What the table holds is the band gap, ionisation energy and surface energy of 13 films with (11-20) faces, and every value comes from an r2SCAN calculation run in VASP 6.6.1.

```
crystal           crystal structure   film  band gap (eV)  ionisation energy (eV)  surface energy (J/m²)
SrAl2GaAs(11-20)               P3m1  8.5 Å           0.31                   3.506                   0.63
NaCoO2(11-20)                  R-3m  7.2 Å           0.39                   3.654                   2.08
SrAlSnH(11-20)                 P3m1  8.9 Å           0.59                   4.039                   0.81
In3AsPN(11-20)                 P3m1  7.9 Å           0.84                   5.296                   0.44
CdHgSeS(11-20)                  R3m  6.5 Å           1.49                   5.786                   0.33
AlGa3InP5(11-20)                R3m  7.8 Å           1.60                   5.656                   0.83
Al2AsP(11-20)                   R3m  7.9 Å           1.63                   5.827                   0.92
AlInP2(11-20)                   R3m  8.0 Å           1.74                   5.732                   0.79
KZnP(11-20)                P6_3/mmc  8.1 Å           1.76                   3.883                   0.58
Cd4Te2SeS(11-20)                R3m  6.6 Å           1.88                   5.714                   0.31
CdPbSeS(11-20)                  R3m  4.0 Å           2.12                   5.344                   0.17
NaNbO3(11-20)                   R3c  8.2 Å           3.31                   7.498                   1.12
PbClF(11-20)               P6_3/mmc  8.5 Å           4.39                   6.993                   0.30
```

Nothing in the table has an ionisation energy above that of NaNbO3(11-20), 7.498 eV, or below that of SrAl2GaAs(11-20), 3.506 eV. As a rough rule in this table, a higher ionisation energy goes along with a larger band gap, with some exceptions. Not every pair fits. With 5.786 eV, CdHgSeS(11-20) has a higher ionisation energy than KZnP(11-20) (3.883 eV), and still its band gap of 1.49 eV is smaller than that of KZnP(11-20), 1.76 eV.